Below are calculated effective hole masses for 8 crystals of four elements. The calculations used LAK and ran in VASP. The structures themselves were not relaxed here. That was done before, with r2SCAN. The mean atomic mass is bookkeeping. It follows from the formula of each crystal.

<table>
<tr><th>crystal</th><th>mean atomic mass (u)</th><th>hole mass (mₑ)</th></tr>
<tr><td>Ba2TlPCl2 (P-6m2)</td><td>96.8</td><td>3.9</td></tr>
<tr><td>ZrTi3Co4Sb4 (P-43m)</td><td>79.8</td><td>1.2</td></tr>
<tr><td>HfPt2SnS8 (C2/c)</td><td>78.7</td><td>1.0</td></tr>
<tr><td>ZrTi2Pb3O9 (Cm)</td><td>63.5</td><td>0.6</td></tr>
<tr><td>Sc2AlGaAs4 (Amm2)</td><td>60.8</td><td>0.8</td></tr>
<tr><td>SrHfSi3O9 (P-6c2)</td><td>35.3</td><td>2.8</td></tr>
<tr><td>YSc6GaN8 (P-1)</td><td>33.8</td><td>0.4</td></tr>
<tr><td>Sc3Al2InN6 (P-1)</td><td>32.3</td><td>0.5</td></tr>
</table>

At the top for effective hole mass stands Ba2TlPCl2, with 3.9 mₑ. At the bottom stands YSc6GaN8, with 0.4 mₑ. The effective hole mass and the mean atomic mass tend to rise together. Where the effective hole mass is larger, the mean atomic mass is usually higher too. Not every crystal fits. SrHfSi3O9 has a larger effective hole mass than HfPt2SnS8, 2.8 mₑ against 1.0 mₑ. Yet its mean atomic mass is lower, 35.3 u against 78.7 u. Group the crystals by whether they contain scandium. The 3 that do have a mean effective hole mass of 0.6 mₑ. The others have 1.9 mₑ.

Calculations like these cannot tell whether every one of these crystals can actually be made. Some exist only on paper.